Volume per atom, minimum direct gap and density across a set of crystals that contain zinc

For 7 crystals that contain zinc I calculated the volume per atom, minimum direct gap and density with BLYP, using SIESTA. The results are in the table. The mean atomic mass did not need a calculation and simply followed from the chemical formula.

| crystal | volume per atom (Å³) | mean atomic mass (u) | minimum direct gap (eV) | density (g/cm³) |
|---|---|---|---|---|
| MgZn2O3 (P6_3mc) | 12.701 | 34 | 1.54 | 4.42 |
| Mg2ZnO3 (P-3m1) | 10.130 | 27 | 2.96 | 4.43 |
| ZnSeO4 (Pnma) | 13.500 | 35 | 1.59 | 4.27 |
| CaZn5O6 (Cm) | 13.629 | 39 | 1.36 | 4.70 |
| Zn5CdO6 (Cm) | 13.549 | 45 | 0.64 | 5.47 |
| ZnO (P4_2/mnm) | 13.175 | 41 | 0.96 | 5.13 |
| Mg2ZnO3 (Immm) | 10.098 | 27 | 3.21 | 4.44 |

Crystals with a higher mean atomic mass mostly had a smaller minimum direct gap. One exception was ZnSeO4: its mean atomic mass was higher than that of MgZn2O3 (35 u against 34 u), yet its minimum direct gap was larger (1.59 eV against 1.54 eV). Mg2ZnO3 (Immm) had the largest minimum direct gap in the table (3.21 eV), and Zn5CdO6 had the smallest minimum direct gap (0.64 eV). Taking only the 3 crystals that contain magnesium, I got a mean minimum direct gap of 2.57 eV. The others gave a mean of 1.14 eV.